Below you'll find electron affinity and band gap of 9 films that contain tellurium, as calculated with PBEsol in Quantum ESPRESSO.

```
crystal            crystal structure                    film  electron affinity (eV)  band gap (eV)
BaLiTeF(100)                  P4/nmm                   6.7 Å                    2.25           1.64
Zn5Te2Se3(100)                  Imm2                   4.1 Å                    3.20           2.42
BeTe(110)                zinc blende                   7.9 Å                    3.62           1.71
Cd3Hg2Te5(100)                 I-4m2                   4.6 Å                    3.73           1.46
Ca2Ge2Te3Se3(010)                 Cm                   9.6 Å                    3.99           0.82
HgCdTe2(11-20)                     –  9 Å, Te at the surface                    4.14           0.93
CdHg2Te3(11-20)                 P3m1                   9.2 Å                    4.19           0.81
GeTe(11-20)                      R3m                   6.2 Å                    4.41           0.37
Hg4TeSeS2(010)                    Cm                  10.8 Å                    4.83           0.41
```

Zn5Te2Se3(100) has the largest band gap here (2.42 eV), and GeTe(11-20) the smallest (0.37 eV). Mostly, the crystals with a larger electron affinity show a smaller band gap. Not every crystal follows the trend. For Zn5Te2Se3(100) the electron affinity is 3.20 eV, larger than the 2.25 eV of BaLiTeF(100), and still its band gap (2.42 eV) is larger than that of BaLiTeF(100) (1.64 eV).